Listed below are 17 crystals that contain nitrogen with their mean nearest-neighbour distance, density and formation energy, as obtained from PBEsol calculations in the unnamed plane-wave code. Unlike the other quantities, the mean atomic mass requires no calculation beyond the formula.

| crystal | structure | mean atomic mass (u) | mean nearest-neighbour distance (Å) | density (g/cm³) | formation energy (eV/atom) |
|---|---|---|---|---|---|
| TaWMo2N4 | Amm2 | 76.6 | 2.1660 | 12.56 | -0.6715 |
| Hf3TiN4 | Cmmm | 79.9 | 2.2085 | 12.13 | -1.8670 |
| Zr2Hf2CN3 | R3m | 74.2 | 2.2604 | 10.41 | -1.6987 |
| ZrNbMo2N4 | P2/m | 54.0 | 2.1818 | 8.55 | -0.9583 |
| HfTi2Cr2N5 | R3m | 44.8 | 2.0899 | 7.90 | -1.3130 |
| Zr3CN2 | C2/m | 52.3 | 2.2866 | 7.17 | -1.6400 |
| Y3Ga2InN6 | Cm | 50.4 | 2.1998 | 6.68 | -0.8619 |
| Y3InN4 | I4/mmm | 54.7 | 2.3874 | 6.51 | -1.3208 |
| Ga3In2AsN4 | P1 | 57.0 | 2.0485 | 6.42 | -0.1926 |
| Ni3N4 | Fd-3m | 33.2 | 1.8404 | 6.29 | 0.4995 |
| ZrTi3N4 | Cmmm | 36.4 | 2.1247 | 6.06 | -1.8802 |
| In8As4PN3 | R3m | 80.7 | 2.3315 | 5.94 | 0.0690 |
| GaAlN2 | C2/m | 31.2 | 2.0574 | 5.85 | -0.7356 |
| Al4Sb2PN | R3m | 49.6 | 2.2987 | 3.79 | -0.1330 |
| BeAl2SiN4 | I-42m | 18.4 | 1.7961 | 3.24 | -1.3576 |
| SiN | Pnnm | 21.0 | 1.7429 | 2.79 | -0.9362 |
| MgCN2 | P6_3/mmc | 16.1 | 1.4707 | 2.46 | -0.6615 |

The highest density in the table belongs to TaWMo2N4 (12.56 g/cm³), the lowest density to MgCN2 (2.46 g/cm³). The table shows a tendency for the density to be higher in crystals whose mean atomic mass is higher. The tendency does not hold in every case. Compare In8As4PN3 and HfTi2Cr2N5: the former has the higher mean atomic mass (80.7 u against 44.8 u), but its density is lower (5.94 g/cm³ against 7.90 g/cm³). In8As4PN3 is less dense than HfTi2Cr2N5 although its atoms are heavier. The reason is the volume per atom: 22.57 Å³ for In8As4PN3 against 9.42 Å³ for HfTi2Cr2N5.